**The Young's modulus and transverse speed of sound of crystals of two elements**

The table below gives the Young's modulus and transverse speed of sound of 12 crystals of two elements, calculated with LDA in VASP.

| crystal | structure | Young's modulus (GPa) | transverse speed of sound (km/s) |
|---|---|---|---|
| YSn3 | Cu3Au type | 61.83 | 1.74 |
| RhSi | P2_13 | 260.27 | 3.37 |
| RuSi | CsCl type | 317.23 | 3.70 |
| RuAs2 | Pnnm | 291.43 | 3.74 |
| BaSe | rock salt | 61.36 | 2.14 |
| PdAs2 | C2/c | 118.73 | 2.47 |
| CaTl | CsCl type | 60.83 | 1.77 |
| Ag2Se | Cmcm | 31.44 | 1.22 |
| InN | zinc blende | 144.95 | 2.77 |
| CeTe | CsCl type | 99.34 | 2.17 |
| PdSn2 | fluorite | 66.90 | 1.66 |
| Si5Sn | I-4m2 | 128.61 | 3.97 |

If we sort the table by Young's modulus, RuSi comes out on top with 317.23 GPa and Ag2Se at the bottom with 31.44 GPa. A higher Young's modulus usually goes with a higher transverse speed of sound in this table. This is a tendency, and it has exceptions. RhSi and Si5Sn run against this: RhSi has the higher Young's modulus (260.27 GPa against 128.61 GPa), yet its transverse speed of sound is lower (3.37 km/s against 3.97 km/s).